Results for point defects in crystals that contain aluminium: defect formation energy and maximum shift of a host atom

This table contains defect formation energy and maximum shift of a host atom of 11 point defects in crystals that contain aluminium. The values come from MACE-MPA-0 calculations run in MACE.

| crystal | crystal structure | defect | defect formation energy (eV) | max. shift of a host atom (Å) |
|---|---|---|---|---|
| AlBN2 | R3m | Al-on-B antisite, cell of 28 atoms | −1.206 | 0.2 |
| ZnAl6 | R-3m | N interstitial, cell of 29 atoms | −1.128 | 0.1 |
| Al2NiRu | P4/mmm | Ru-on-Ni antisite, cell of 32 atoms | 0.013 | 0.1 |
| AlGaCu2O4 | P-3m1 | Cu vacancy, cell of 31 atoms | 0.696 | 0.0 |
| GaAlN2 | P3m1 | O interstitial, cell of 49 atoms | 1.252 | 0.5 |
| InAlSb2 | P-4m2 | Al-on-Sb antisite, cell of 32 atoms | 1.341 | 0.2 |
| Al4GaSb5 | Cm | Al vacancy (site 1 of 4), cell of 29 atoms | 1.569 | 0.3 |
| AlGa4As4P | R3m | Ga vacancy (site 3 of 4), cell of 29 atoms | 2.690 | 0.3 |
| Al4TeSeS2 | – | Se vacancy, sheet, cell of 31 atoms | 3.210 | 0.4 |
| Al2AsP | P3m1 | Al vacancy (site 5 of 6), cell of 47 atoms | 4.163 | 0.5 |
| LiAlO2 | P4_12_12 | O vacancy, cell of 31 atoms | 6.755 | 0.5 |

The defect formation energy ranges from −1.206 eV for the Al-on-B antisite in AlBN2 to 6.755 eV for the O vacancy in LiAlO2. Where the defect formation energy is higher, the maximum shift of a host atom is usually larger too. Compared with the Al-on-B antisite in AlBN2, the Cu vacancy in AlGaCu2O4 has a higher defect formation energy (0.696 eV against −1.206 eV) but a smaller maximum shift of a host atom (0.0 Å against 0.2 Å), contrary to the tendency.

Each defect is neutral, and the reference for its energy is the pure elements with which atoms are exchanged.